Each row is one of 10 films that contain zirconium. The columns give the density of states near the Fermi level, surface energy and mean nearest-neighbour distance. These are calculated values (PBEsol, VASP).

| crystal | crystal structure | film | DOS within 0.2 eV of the Fermi level (states/eV per atom) | surface energy (J/m²) | mean nearest-neighbour distance (Å) |
|---|---|---|---|---|---|
| ZrRu2(10-10) | P6_3/mmc | 4.4 Å | 1.44 | 2.68 | 2.584 |
| ZrPt(001) | Cmcm | 6.4 Å | 0.91 | 2.14 | 2.683 |
| ZrRuSi2(010) | Pmc2_1 | 7.1 Å | 0.85 | 2.69 | 2.476 |
| ZrTiSi2(010) | P2_1/m | 3.7 Å | 0.73 | 2.09 | 2.519 |
| ZrAlC2(110) | P4/mmm | 9.1 Å | 0.61 | 1.26 | 2.171 |
| ZrMo2N3(010) | Cmc2_1 | 7.5 Å | 0.58 | 1.97 | 2.120 |
| ZrTaC2(11-20) | R-3m | 4.8 Å | 0.50 | 3.70 | 2.178 |
| Zr4CN3(010) | C2/m | 6.5 Å | 0.47 | 3.08 | 2.155 |
| ZrN(110) | rock salt | 11.3 Å | 0.40 | 2.89 | 2.207 |
| Zr2HfCN2(10-10) | P-3m1 | 11.2 Å | 0.33 | 2.96 | 2.170 |

As a rule, a higher density of states near the Fermi level comes with a larger mean nearest-neighbour distance. There may be exceptions. Not all crystals follow it. ZrMo2N3(010) has a higher density of states near the Fermi level than ZrN(110), 0.58 states/eV per atom versus 0.40 states/eV per atom. Its mean nearest-neighbour distance, however, is smaller: 2.120 Å versus 2.207 Å. The mean nearest-neighbour distance is largest for ZrPt(001) (2.683 Å) and smallest for ZrMo2N3(010) (2.120 Å).